**Computed Poisson's ratio, transverse speed of sound, elastic constant C12 and volume per atom of crystals that contain cadmium**

Here I collect 19 crystals that contain cadmium and give their Poisson's ratio, transverse speed of sound, elastic constant C12 and volume per atom, each calculated with PET-OMat-S using UPET 0.3.1.

```
crystal	structure	Poisson's ratio	transverse speed of sound (km/s)	C12 (GPa)	volume per atom (Å³)
In2CdS4	spinel	0.35	2.156	55.69	23.9
MnZn3Cd2O6	P3m1	0.37	2.365	81.75	14.2
PrCdAu	P6_3/mmc	0.35	1.401	75.86	24.6
Cd4Te2SeS	P4/mmm	0.29	1.966	32.69	25.8
TiCdCu2Te4	I-42m	0.38	1.472	41.13	29.5
MgCdGePbO6	R3	0.30	2.969	108.35	12.1
HgCdSe2	R3m	0.35	1.498	32.91	30.4
Al4CdAs4Se	R3m	0.27	2.886	38.09	24.6
MgCdNi4O8	I-4m2	0.33	3.034	50.77	10.9
CdSn3O4	Pm-3m	0.34	2.126	64.89	16.0
Mg5CdTe5Se	P31m	0.34	1.811	30.33	33.5
Cd5TeSe2S2	I-4m2	0.34	1.751	26.07	29.5
Y2CdSe4	spinel	0.34	1.904	42.81	29.4
CdCuO2	P3m1	0.43	1.587	84.59	14.0
Cd4HgTe4Se	R3m	0.33	1.532	25.90	35.1
ZnCd3Se4	P-43m	0.33	1.839	38.88	28.2
Ca2MgCdO4	P3m1	0.35	2.918	90.86	15.4
ZnCd3Te3Se	R3m	0.33	1.660	27.58	33.0
CrCd2O4	I4/mmm	0.36	2.653	149.77	12.1
```

The largest volume per atom in the table belongs to Cd4HgTe4Se, at 35.1 Å³, and the smallest to MgCdNi4O8, at 10.9 Å³. Crystals with a higher elastic constant C12 mostly have a smaller volume per atom. The tendency does not hold for Ca2MgCdO4 and MgCdNi4O8. The elastic constant C12 of Ca2MgCdO4 is 90.86 GPa and that of MgCdNi4O8 is 50.77 GPa, but the volume per atom of Ca2MgCdO4, 15.4 Å³, is larger than the 10.9 Å³ of MgCdNi4O8. If I take the 7 crystals that contain oxygen, their volumes per atom average 13.5 Å³. For the rest of the table the average is 29.0 Å³.